**Calculated band gaps for crystals of space group I-43m**

Collected here are 7 crystals of space group I-43m together with their band gaps, as calculated in SIESTA with PBEsol. The mean atomic mass listed here follows from the formula and is not an outcome of the calculations.

```json
[
  {"crystal": "TaTl3Se4", "band gap (eV)": 2.1, "mean atomic mass (u)": 138.7},
  {"crystal": "NbTl3Se4", "band gap (eV)": 1.9, "mean atomic mass (u)": 127.7},
  {"crystal": "VTl3S4", "band gap (eV)": 1.9, "mean atomic mass (u)": 99.0},
  {"crystal": "VTl3Se4", "band gap (eV)": 1.5, "mean atomic mass (u)": 122.5},
  {"crystal": "Na3PSe4", "band gap (eV)": 1.0, "mean atomic mass (u)": 52.0},
  {"crystal": "Na3AsSe4", "band gap (eV)": 0.2, "mean atomic mass (u)": 57.5},
  {"crystal": "Na3BiSe4", "band gap (eV)": 0.0, "mean atomic mass (u)": 74.2}
]
```

The band gap ranges from 0.0 eV for Na3BiSe4 up to 2.1 eV for TaTl3Se4. The band gap and the mean atomic mass largely go together: a larger band gap usually comes with a higher mean atomic mass. One exception is Na3PSe4, which has a larger band gap than Na3BiSe4 (1.0 eV against 0.0 eV) but a lower mean atomic mass (52.0 u against 74.2 u). Going down the group in the series VTl3Se4 1.5 eV, NbTl3Se4 1.9 eV, TaTl3Se4 2.1 eV, the band gap increases steadily. If we separate the 3 crystals that contain sodium from the rest, their mean band gap is 0.4 eV, compared with 1.9 eV for the rest.